Crystals that contain rhodium: mean nearest-neighbour distance, density and formation energy

All the values in the table below come from calculations, not measurements: r2SCAN in VASP 6.6.1 was used to work out the mean nearest-neighbour distance, density and formation energy of 8 crystals that contain rhodium.

| crystal | structure | mean nearest-neighbour distance (Å) | density (g/cm³) | formation energy (eV/atom) |
|---|---|---|---|---|
| Al4CoPtRh2 | Cmmm | 2.54 | 9.0 | -0.99 |
| Al6Ni2PtRh3 | P4mm | 2.54 | 8.4 | -0.97 |
| Al4NiCuRhRu | Pm | 2.53 | 7.0 | -0.74 |
| BaRh2B2 | I4/mmm | 2.37 | 6.9 | -0.58 |
| Ta6RhIr | Pm-3 | 2.65 | 16.8 | -0.45 |
| RhTe2 | Pa-3 | 2.68 | 8.7 | -0.44 |
| Al7Rh3WMo | P312 | 2.62 | 7.4 | -0.39 |
| AuRh3 | Cmmm | 2.74 | 14.3 | 0.18 |

Of the crystals in the table, Ta6RhIr has the highest density, at 16.8 g/cm³, and BaRh2B2 has the lowest, at 6.9 g/cm³. As a rule, crystals with a larger mean nearest-neighbour distance also have a higher density, though there are exceptions. Compare Al7Rh3WMo with Al4CoPtRh2. Although Al7Rh3WMo has the larger mean nearest-neighbour distance of the two (2.62 Å and 2.54 Å), its density of 7.4 g/cm³ is lower than the 9.0 g/cm³ of Al4CoPtRh2. If we pick out the 4 crystals that contain aluminium, their average density is 8.0 g/cm³. For the others, it is 11.7 g/cm³.